For 8 tantalum-doped crystals I calculated the maximum atomic orbital moment and maximum atomic spin moment with PBEsol+SOC, using VASP, and collected the results in the table below. The crystal structures were relaxed beforehand with r2SCAN, not with the method used for these values.

```
crystal  crystal structure                      defect  max. orbital moment of an atom (μB)  max. spin moment of an atom (μB)
Mn3WO6                 R-3  Ta-doped, cell of 40 atoms                                0.037                             4.342
GaP            zinc blende  Ta-doped, cell of 32 atoms                                0.130                             0.958
CaWO4               I4_1/a  Ta-doped, cell of 24 atoms                                0.005                             0.125
HfW2O8               P-3m1  Ta-doped, cell of 33 atoms                                0.184                             0.473
FeNi3           Cu3Au type  Ta-doped, cell of 32 atoms                                0.064                             2.848
ZrSiO4            I4_1/amd  Ta-doped, cell of 48 atoms                                0.220                             0.678
PbSe             rock salt  Ta-doped, cell of 32 atoms                                0.382                             0.547
ZrGeO4              I4_1/a  Ta-doped, cell of 24 atoms                                0.193                             0.650
```

Maximum atomic spin moment and maximum atomic orbital moment don't seem to be connected in any obvious way here. If you sort by maximum atomic spin moment, Ta-doped Mn3WO6 comes out on top with 4.342 μB and Ta-doped CaWO4 at the bottom with 0.125 μB.